I ran r2SCAN calculations in the unnamed code for 17 hafnium-doped crystals, and the table collects the resulting distance to the site's neighbours and change in volume per atom.

| crystal | crystal structure | defect | mean distance to neighbours (Å) | change in volume (%) |
|---|---|---|---|---|
| Ga2O3 | C2/m | Hf-doped, cell of 30 atoms | 2.092 | 4.574 |
| WO3 | P4/nmm | Hf-doped, cell of 32 atoms | 2.021 | 2.337 |
| ZnS | wurtzite | Hf-doped, cell of 36 atoms | 2.479 | 2.061 |
| SrTa2O6 | P4/mmm | Hf-doped, cell of 36 atoms | 2.068 | 1.432 |
| TiCoSi | P-62m | Hf-doped, cell of 27 atoms | 2.844 | 1.333 |
| TiAlRu2 | Heusler | Hf-doped, cell of 32 atoms | 2.673 | 1.164 |
| Ti3MoSi8 | Imm2 | Hf-doped, cell of 60 atoms | 2.713 | 0.810 |
| V3Bi3N8 | Pm | Hf-doped, cell of 28 atoms | 2.036 | 0.733 |
| Nb | bcc | Hf-doped, cell of 32 atoms | 2.926 | 0.643 |
| AlGaIn3Sb5 | R3m | Hf-doped, cell of 40 atoms | 2.789 | 0.158 |
| Sc5GaN6 | P-3m1 | Hf-doped, cell of 48 atoms | 2.213 | -0.003 |
| Ba2ZrTiO6 | Fm-3m | Hf-doped, cell of 40 atoms | 2.096 | -0.235 |
| Cu2ZnSnSe4 | I-42m | Hf-doped, cell of 40 atoms | 2.535 | -0.264 |
| ZrO2 | rutile | Hf-doped, cell of 24 atoms | 2.092 | -0.295 |
| PbTiO3 | P4mm | Hf-doped, cell of 40 atoms | 2.251 | -0.693 |
| SrAgBiSe3 | P2_1/m | Hf-doped, cell of 24 atoms | 2.742 | -2.531 |
| LaTaO4 | Cmc2_1 | Hf-doped, cell of 24 atoms | 2.522 | -3.669 |

The largest distance to the site's neighbours in the table belongs to Hf-doped Nb (2.926 Å), and the smallest to Hf-doped WO3 (2.021 Å). In this table there is no clear relation between the distance to the site's neighbours and the change in volume per atom.

Hf-doped Ga2O3 and Hf-doped Ba2ZrTiO6 almost match in distance to the site's neighbours (2.092 Å, 2.096 Å), and still the change in volume per atom separates them clearly (4.574 %, -0.235 %). Splitting the table helps here: the 7 crystals that contain oxygen average 2.163 Å in distance to the site's neighbours, the others 2.595 Å.